All values below are calculated results, not measurements: layer spacing and mean nearest-neighbour distance of 7 sheets that contain molybdenum, obtained with optB88-vdW using CP2K.

```
crystal                     form  layer spacing (Å)  mean nearest-neighbour distance (Å)
WMoBr4O4                2 layers               8.52                                2.063
MoTe2                   3 layers               7.24                                2.775
MoTeS     turned 180°, S over Te               7.18                                2.551
WMoSe4                  2 layers               6.67                                2.560
Mo2SeS3                 2 layers               6.26                                2.451
MoS2                    2 layers               6.24                                2.432
ReMoS4                  2 layers               6.20                                2.406
```

Knowing the layer spacing of a crystal here tells you little about its mean nearest-neighbour distance. Of all entries, MoTe2 has the largest mean nearest-neighbour distance, at 2.775 Å. WMoBr4O4 has the smallest, at 2.063 Å.